# Maximum zone-centre phonon frequency without LO shift, minimum optical phonon frequency and volume per atom of crystals of space group Pm that contain nitrogen

The table lists the maximum zone-centre phonon frequency without LO shift, minimum optical phonon frequency and volume per atom of 8 crystals of space group Pm that contain nitrogen, as calculated with PBE in VASP 6.6.1.

```
crystal    max. phonon at Γ, no LO shift (cm⁻¹)  min. optical phonon at Γ (cm⁻¹)  volume per atom (Å³)
Al7BN8                                    937.2                             −283                  10.0
AlInB2N4                                 1144.3                               87                  10.5
YAlB2N4                                  1187.8                               40                  10.6
GaAl3N4                                   715.8                              172                  10.9
Ga3AlN4                                   680.1                              138                  11.5
Ga3InN4                                   660.3                              102                  12.8
AlGa2BiN4                                 665.2                               83                  13.4
In4As2PN                                  458.6                               44                  24.9
```

Where the volume per atom is larger, the maximum zone-centre phonon frequency without LO shift is usually lower. YAlB2N4 does not follow this tendency. Compared with Al7BN8, it has the larger volume per atom (10.6 Å³ against 10.0 Å³), but the higher maximum zone-centre phonon frequency without LO shift (1187.8 cm⁻¹ against 937.2 cm⁻¹). A mean volume per atom of 16.1 Å³ is found for the 3 crystals that contain indium, compared with 11.3 Å³ for the rest. The phonon frequencies are tabulated with imaginary values written as negative numbers. If such a value appears, the structure cannot be regarded as stable in this form.